### On the volume per atom and maximum atomic spin moment of crystals that contain germanium

Each of the 14 crystals that contain germanium in the table has been treated with PBE in VASP, and the volume per atom and maximum atomic spin moment given there are the results of these calculations.

\begin{tabular}{lrrr}
\hline
crystal & structure & volume per atom (Å³) & max. spin moment of an atom (μB) \\
\hline
Mg2Co5GeC2 & P4/mbm & 10.55 & 0.00 \\
AlNi12SiGe2 & I4/mmm & 11.25 & 0.06 \\
Mn3GaFe3Ge & P4mm & 12.12 & 2.14 \\
Ta6Ni16Ge7 & Fm-3m & 12.86 & 0.00 \\
Fe4Ni2Ge5 & C2/m & 12.88 & 2.07 \\
Hf6Ni16Ge7 & Fm-3m & 13.43 & 0.00 \\
Ti2V2Ni4Ge7 & I4/mmm & 13.96 & 0.61 \\
Sc3Fe4Si2Ge2 & Immm & 15.08 & 1.79 \\
Sc4Cr6RuGe6 & I4mm & 16.10 & 2.41 \\
Y2Mn3Ge5 & Ibam & 17.00 & 2.08 \\
YMn6GeSn5 & P-6m2 & 17.29 & 2.31 \\
MnGe3Se3S & R3m & 21.39 & 4.24 \\
GdHf2Ge2 & I4/mmm & 21.89 & 6.80 \\
Cs2Mn3GeP4 & C222 & 23.46 & 3.32 \\
\hline
\end{tabular}

A larger volume per atom generally goes along with a larger maximum atomic spin moment in this table. The tendency is not without exceptions. Thus Ti2V2Ni4Ge7 has a larger volume per atom than Mn3GaFe3Ge (13.96 Å³ against 12.12 Å³), yet its maximum atomic spin moment is smaller: 0.61 μB compared with 2.14 μB. A mean maximum atomic spin moment of 0.55 μB holds for the 5 crystals that contain nickel, and one of 2.79 μB for all other entries.